**Fermi velocity and density of states near the Fermi level of crystals with the rock-salt structure that contain antimony**

The table lists the Fermi velocity and density of states near the Fermi level of 6 crystals with the rock-salt structure that contain antimony, calculated with PBEsol in FLEUR MaX-R8.1. Relaxation of the structures was done earlier with PBE, not with the method used here. Mean atomic mass is fixed by the formula and is not a result of the calculations.

```
crystal  mean Fermi velocity (×10⁵ m/s)  mean atomic mass (u)  DOS within 0.2 eV of the Fermi level (states/eV per atom)
SnSb                             13.019                   120                                                        0.5
InSb                              9.837                   118                                                        0.7
CdSb                             10.309                   117                                                        0.6
GaSb                             11.424                    96                                                        0.6
ScSb                              6.572                    83                                                        0.2
AlSb                              8.829                    74                                                        0.6
```

Crystals with a higher Fermi velocity mostly have a higher mean atomic mass as well. GaSb and InSb are an exception. With 11.424 ×10⁵ m/s against 9.837 ×10⁵ m/s, GaSb has the higher Fermi velocity, yet its mean atomic mass of 96 u is lower than the 118 u of InSb.